Computed ionisation energy, minimum direct gap and electron affinity for a set of films that contain silicon

In this example we consider 9 films that contain silicon. For each of them the ionisation energy, minimum direct gap and electron affinity were calculated at the rev-vdW-DF2 level using CP2K 2026.2, and the results are collected in the following table. It should be mentioned that the crystal structures were taken from an earlier relaxation with PBEsol.

| crystal | crystal structure | film | ionisation energy (eV) | minimum direct gap (eV) | electron affinity (eV) |
|---|---|---|---|---|---|
| SiC(10-10) | wurtzite | 10.7 Å, H-capped | 5.135 | 3.18 | 2.266 |
| Y2Si2O7(010) | P2_1/c | 5.4 Å | 6.499 | 3.64 | 2.871 |
| MgSiN2(110) | I-42d | 8.1 Å | 5.571 | 2.60 | 3.118 |
| SiGe3(10-10) | P6_3mc | 13.7 Å, H-capped | 4.035 | 0.62 | 3.420 |
| SiGe3Sn2(11-20) | P3m1 | 8.4 Å, H-capped | 4.689 | 1.24 | 3.720 |
| SiGe(100) | Iba2 | 6.8 Å, H-capped | 4.393 | 0.88 | 3.788 |
| HfNiSi(110) | half-Heusler | 4.0 Å | 4.143 | 0.24 | 3.932 |
| Si3N4(0001) | P6_3/m | 5.8 Å | 6.356 | 2.29 | 4.067 |
| SiO2(001) | P4_12_12 | 5.3 Å | 7.973 | 3.67 | 4.328 |

- When we compare minimum direct gap and ionisation energy, we find that the two tend to rise together: a larger minimum direct gap mostly goes with a higher ionisation energy.
- Not every crystal fits this picture. For SiC(10-10) the minimum direct gap is 3.18 eV, which is larger than the 2.29 eV of Si3N4(0001), but for Si3N4(0001) the ionisation energy is 6.356 eV, and that of SiC(10-10), 5.135 eV, is lower.
- If we separate the 3 crystals that contain germanium from the rest, we find an average minimum direct gap of 0.91 eV for this group and 2.60 eV for the remaining crystals.